The table holds calculated formation energy and maximum atomic spin moment. It covers 14 crystals that contain cadmium. The method is PBEsol, and the program is GPAW. Mean atomic masses were not calculated by the method. They are taken from the formula.

```
crystal               formation energy (eV/atom)  max. spin moment of an atom (μB)  mean atomic mass (u)
MnCdTe2 (Pmmm)                           -0.0554                               4.0                105.64
MgMn3Cd2Te6 (P4/mmm)                     -0.1402                               4.1                 98.29
MnCd2 (P4/mmm)                            0.3437                               3.3                 93.25
Mn2Cd3Ni (P4/mmm)                         0.2515                               3.3                 84.30
CdFeSe2 (Cm)                             -0.2065                               3.0                 81.55
MnCdSe2 (Cm)                             -0.3927                               4.0                 81.32
MnCdAu2Cl6 (R3)                          -0.6343                               4.3                 77.40
Mn3Zn2Cd (Cmmm)                           0.2280                               3.0                 68.00
Y3Ti5CdSi6 (P31m)                        -0.4020                               0.5                 52.46
MnCd2O4 (I4/mmm)                         -1.1823                               2.5                 49.11
Mn4CdP4S (I4/mmm)                         0.0271                               2.9                 48.81
CdCu2O3 (P6_3mc)                         -0.5329                               0.3                 47.92
MgCdCu2O4 (Pm)                           -1.0494                               0.4                 40.98
TiCdH3F3 (Pmmm)                          -1.4116                               0.3                 27.54
```

The maximum atomic spin moments mostly follow the mean atomic masses. A crystal with a higher mean atomic mass usually has a larger maximum atomic spin moment. MnCd2 and MnCdAu2Cl6 are one exception to this. The mean atomic mass of MnCd2 is higher (93.25 u against 77.40 u). Its maximum atomic spin moment is smaller (3.3 μB against 4.3 μB).